The maximum zone-centre phonon frequency without LO shift, mean nearest-neighbour distance and minimum optical phonon frequency given here for 14 crystals that contain carbon were obtained by calculation, using MACE-MPA-0 as implemented in MACE.

| crystal | structure | max. phonon at Γ, no LO shift (cm⁻¹) | mean nearest-neighbour distance (Å) | min. optical phonon at Γ (cm⁻¹) |
|---|---|---|---|---|
| HfTi2C3 | P-3m1 | 643.77 | 2.2129 | 154 |
| GeSn2C | P-4m2 | 427.73 | 2.3571 | 92 |
| Al2CO | I-42d | 815.13 | 1.9398 | 246 |
| Ba3Zr3In2C2 | P-4m2 | 488.68 | 2.6691 | −205 |
| HfTa2Mo2C5 | C2/m | 641.58 | 2.1965 | 68 |
| TaCr2CN2 | Amm2 | 498.01 | 2.0759 | 116 |
| VW4C5 | P-6m2 | 659.33 | 2.1706 | 80 |
| CdGeCO | P3m1 | 744.33 | 2.0034 | 53 |
| CrMo3C2N2 | P-3m1 | 610.70 | 2.1185 | 94 |
| Sc2Hf3C4N | R3m | 642.23 | 2.2905 | 71 |
| PbCO3 | R3m | 1336.14 | 1.5662 | 78 |
| NbMoSiC | Pmm2 | 360.17 | 2.2967 | 96 |
| Ti2Ta3NbC6 | C2 | 723.10 | 2.1961 | 116 |
| Ge2CSO | Cc | 749.78 | 1.9172 | 92 |

- Looking at the mean nearest-neighbour distance and the maximum zone-centre phonon frequency without LO shift side by side, one tends to fall as the other rises.
- HfTi2C3 and TaCr2CN2 go against this tendency. The mean nearest-neighbour distance of HfTi2C3 (2.2129 Å) is larger than that of TaCr2CN2 (2.0759 Å), yet its maximum zone-centre phonon frequency without LO shift (643.77 cm⁻¹) is higher than the maximum zone-centre phonon frequency without LO shift of TaCr2CN2 (498.01 cm⁻¹).
- A further exception is Ba3Zr3In2C2 compared with NbMoSiC: Ba3Zr3In2C2 has the larger mean nearest-neighbour distance (2.6691 Å against 2.2967 Å), yet its maximum zone-centre phonon frequency without LO shift of 488.68 cm⁻¹ is higher than the 360.17 cm⁻¹ found for NbMoSiC.
- The largest mean nearest-neighbour distance in the table belongs to Ba3Zr3In2C2, at 2.6691 Å. The smallest belongs to PbCO3, at 1.5662 Å.

A few of the phonon frequencies below carry a negative sign. This means they are imaginary, so the structure in question is not stable as it stands.